Surface energy and mean nearest-neighbour distance of films with (100) faces

I ran rigid-ion Morse calculations in LAMMPS for 16 films with (100) faces. The table gives the resulting surface energy and mean nearest-neighbour distance for each of them.

<table>
<tr><th>crystal</th><th>crystal structure</th><th>film</th><th>surface energy (J/m²)</th><th>mean nearest-neighbour distance (Å)</th></tr>
<tr><td>ZnO(100)</td><td>P4_2/mnm</td><td>11.1 Å</td><td>1.0</td><td>1.9178</td></tr>
<tr><td>ScAlO3(100)</td><td>C2/m</td><td>12.3 Å</td><td>1.0</td><td>1.8086</td></tr>
<tr><td>Ba2ZrO4(100)</td><td>I4/mmm</td><td>4.2 Å</td><td>1.2</td><td>2.2532</td></tr>
<tr><td>TiO2(100)</td><td>C2/m</td><td>11.7 Å</td><td>1.3</td><td>1.8280</td></tr>
<tr><td>MgZn5O6(100)</td><td>C2</td><td>9.7 Å</td><td>1.3</td><td>1.9313</td></tr>
<tr><td>Li2MgZrO4(100)</td><td>I-4m2</td><td>6.3 Å</td><td>1.4</td><td>2.0554</td></tr>
<tr><td>Mg4Zn3O7(100)</td><td>C2/m</td><td>9.5 Å</td><td>1.4</td><td>2.0442</td></tr>
<tr><td>Sr2TiSnO6(100)</td><td>P4/mbm</td><td>8.5 Å</td><td>1.6</td><td>2.0372</td></tr>
<tr><td>GeSnO4(100)</td><td>I-4m2</td><td>5.9 Å</td><td>1.6</td><td>1.8496</td></tr>
<tr><td>Sc2O3(100)</td><td>C2/m</td><td>16.9 Å</td><td>1.7</td><td>2.0791</td></tr>
<tr><td>Mg2SnO4(100)</td><td>Pbam</td><td>13.0 Å</td><td>1.7</td><td>2.0015</td></tr>
<tr><td>Sr2ZrSnO6(100)</td><td>I4/m</td><td>8.7 Å</td><td>1.8</td><td>2.1197</td></tr>
<tr><td>ZrTi3O8(100)</td><td>Cmmm</td><td>9.7 Å</td><td>1.8</td><td>1.9118</td></tr>
<tr><td>SiGeO4(100)</td><td>P-42_1m</td><td>6.5 Å</td><td>1.9</td><td>1.6896</td></tr>
<tr><td>TiGeO4(100)</td><td>P-42_1m</td><td>4.6 Å</td><td>1.9</td><td>1.7873</td></tr>
<tr><td>MgZn4O5(100)</td><td>C2/m</td><td>8.7 Å</td><td>2.7</td><td>1.9682</td></tr>
</table>

Of all entries, Ba2ZrO4(100) has the largest mean nearest-neighbour distance, at 2.2532 Å, and SiGeO4(100) the smallest, at 1.6896 Å. The mean nearest-neighbour distance and surface energy columns show no clear relation to each other.